**Films that contain niobium: density of states near the Fermi level, surface energy and work function**

This table holds density of states near the Fermi level, surface energy and work function for 7 films that contain niobium. The values come from PBEsol calculations in CP2K.

```
crystal        crystal structure    film  DOS within 0.2 eV of the Fermi level (states/eV per atom)  surface energy (J/m²)  work function (eV)
ZrNbC2(10-10)               R-3m   5.6 Å                                                       0.53                  3.765                 4.0
ScNbC2(11-20)               R-3m   4.8 Å                                                       0.49                  3.421                 3.9
NbC(110)               rock salt  11.0 Å                                                       0.38                  3.343                 4.1
Hf2NbN3(001)                Immm   4.7 Å                                                       0.66                  3.133                 3.8
TiNbC(11-20)                P3m1   7.6 Å                                                       0.81                  3.007                 3.3
NbVCO(11-20)                 R3m   7.6 Å                                                       0.63                  2.698                 3.8
TiNbSi4(110)                F222   8.3 Å                                                       0.51                  2.668                 4.4
```

As a rule, a higher density of states near the Fermi level goes with a smaller work function in this table. One exception: ZrNbC2(10-10) has a higher density of states near the Fermi level than ScNbC2(11-20) (0.53 states/eV per atom against 0.49 states/eV per atom), while its work function is larger (4.0 eV against 3.9 eV). TiNbSi4(110) has the largest work function in the table (4.4 eV), and TiNbC(11-20) has the smallest (3.3 eV).